# Calculated band gap and mean nearest-neighbour distance of films that contain sulfur

The following table summarises the band gap and mean nearest-neighbour distance of 14 films that contain sulfur, each calculated with r2SCAN as implemented in the unnamed code.

```
crystal	crystal structure	film	band gap (eV)	mean nearest-neighbour distance (Å)
Lu4S5O(100)	C2	4.9 Å	2.58	2.4526
Sc2TeS2(010)	Immm	7.6 Å	1.46	2.5833
Mg2SnS3(10-10)	P-3m1	16.4 Å	1.18	2.5314
PbSbS2Br(100)	C2/m	13.7 Å	1.22	2.6564
Mo10S2O13(10-11)	–	10 Å, S at the surface	0.00	2.0551
NaBiS2(11-20)	R-3m	4.1 Å	2.65	2.5715
Be3CdSeS3(11-20)	R3m	7.2 Å	2.70	2.1365
Na2In3AgS6(010)	C2/m	17.0 Å	1.63	2.5860
CsAg3S2(100)	C2/m	7.3 Å	1.27	2.6155
Zr4SeS3(10-10)	–	12 Å, Se at the surface	0.00	2.5844
Sr2CoCu2S2O2(100)	I4/mmm	7.6 Å	0.00	2.2073
SrS3(100)	Aea2	16.9 Å	1.37	2.3037
CoSbS(100)	Pmn2_1	9.0 Å	0.00	2.2627
Ti2CS(11-20)	P6_3/mmc	4.7 Å	0.00	2.1569
```

The mean nearest-neighbour distance hardly distinguishes NaBiS2(11-20) (2.5715 Å) from Zr4SeS3(10-10) (2.5844 Å), but the band gap does: 2.65 eV against 0.00 eV. We find no clear connection between the mean nearest-neighbour distance and the band gap for these crystals.